The table below gives the bulk modulus, shear modulus, band gap and mean nearest-neighbour distance of 6 crystals that contain antimony, all calculated with PBE+D3(BJ) in VASP.

| crystal | structure | bulk modulus (GPa) | shear modulus (GPa) | band gap (eV) | mean nearest-neighbour distance (Å) |
|---|---|---|---|---|---|
| BiSbI6 | P312 | 11.19 | 6 | 1.85 | 3.0426 |
| BiSbS2I2 | Pmn2_1 | 22.19 | 13 | 1.56 | 2.7724 |
| Sb2S3 | P-3m1 | 37.32 | 19 | 0.36 | 2.7026 |
| BiSbS3 | R3m | 38.13 | 25 | 0.39 | 2.7349 |
| Sb4Se3S3 | P2/m | 38.82 | 25 | 0.00 | 2.7371 |
| InBSbN | P-6m2 | 61.33 | 29 | 0.00 | 2.1116 |

On the whole, the band gap is smaller where the bulk modulus is higher. BiSbS3 and Sb2S3 go against this. The bulk modulus of BiSbS3 is higher (38.13 GPa against 37.32 GPa), but its band gap is larger (0.39 eV against 0.36 eV). Averaged over the 3 crystals that contain bismuth, the band gap is 1.27 eV, against 0.12 eV for the rest.